For 10 crystals that contain sulfur, the table gives the density, longitudinal speed of sound and Debye temperature that SIESTA yields at the PBEsol level.

| crystal | structure | density (g/cm³) | longitudinal speed of sound (km/s) | elastic Debye temperature (K) |
|---|---|---|---|---|
| SrLi2GeS4 | I-42m | 3.058 | 5.084 | 345.2 |
| ZnAlAsS | R3m | 3.846 | 5.533 | 363.5 |
| AlGa2InS6 | R3 | 4.134 | 5.665 | 348.1 |
| GaCu2BS4 | I-42m | 4.321 | 6.197 | 424.6 |
| Zn2TeS | P3m1 | 5.015 | 4.336 | 253.5 |
| InCuSeS | P3m1 | 5.158 | 4.040 | 213.6 |
| SnS | rock salt | 5.226 | 4.565 | 296.1 |
| SnSO | P2_13 | 5.750 | 4.710 | 237.0 |
| Lu2ZnS4 | spinel | 5.831 | 4.404 | 266.6 |
| Pb2SeS | R-3m | 7.918 | 3.538 | 219.6 |

Of all entries, Pb2SeS has the highest density, at 7.918 g/cm³, and SrLi2GeS4 has the lowest, at 3.058 g/cm³. Where the density is higher, the longitudinal speed of sound is usually lower.

GaCu2BS4 and SrLi2GeS4 run against this tendency: GaCu2BS4 has the higher density of the two (4.321 g/cm³ against 3.058 g/cm³), yet its longitudinal speed of sound, 6.197 km/s, is higher than that of SrLi2GeS4, 5.084 km/s. The comparison of SnSO with Zn2TeS gives a further exception. With 5.750 g/cm³ against 5.015 g/cm³, SnSO has the higher density, while its longitudinal speed of sound of 4.710 km/s is higher than the 4.336 km/s of Zn2TeS.